## Calculated mean nearest-neighbour distance, work function and density of states near the Fermi level for films that contain nickel

The table below lists mean nearest-neighbour distance, work function and density of states near the Fermi level for 8 films that contain nickel, all calculated with PBEsol in GPAW 26.7.0.

```
crystal          crystal structure    film  mean nearest-neighbour distance (Å)  work function (eV)  DOS within 0.2 eV of the Fermi level (states/eV per atom)
CoNi2Si6(001)                 Immm  11.4 Å                                 2.30               4.913                                                       0.21
Co2NiSi6(11-20)              P-3m1   5.7 Å                                 2.29               4.917                                                       0.54
NiCu(11-20)                   R-3m   8.7 Å                                 2.41               4.601                                                       1.17
VNi2(001)                     Immm   7.5 Å                                 2.46               5.016                                                       1.42
CoNiSiGe(010)               Pmn2_1  15.8 Å                                 2.29               4.785                                                       0.65
Be3Ni(100)                  I4/mmm   9.4 Å                                 2.18               4.753                                                       0.30
NiBi(10-10)              NiAs type   7.1 Å                                 2.57               4.338                                                       0.93
MnNi2Sb(110)               Heusler   4.2 Å                                 2.49               4.471                                                       0.75
```

The largest mean nearest-neighbour distance in the table belongs to NiBi(10-10), at 2.57 Å, and the smallest to Be3Ni(100), at 2.18 Å. In most cases a larger mean nearest-neighbour distance goes along with a higher density of states near the Fermi level. The trend breaks for NiBi(10-10) and VNi2(001). With 2.57 Å against 2.46 Å, the mean nearest-neighbour distance of NiBi(10-10) is larger, while its density of states near the Fermi level of 0.93 states/eV per atom is lower than the 1.42 states/eV per atom of VNi2(001).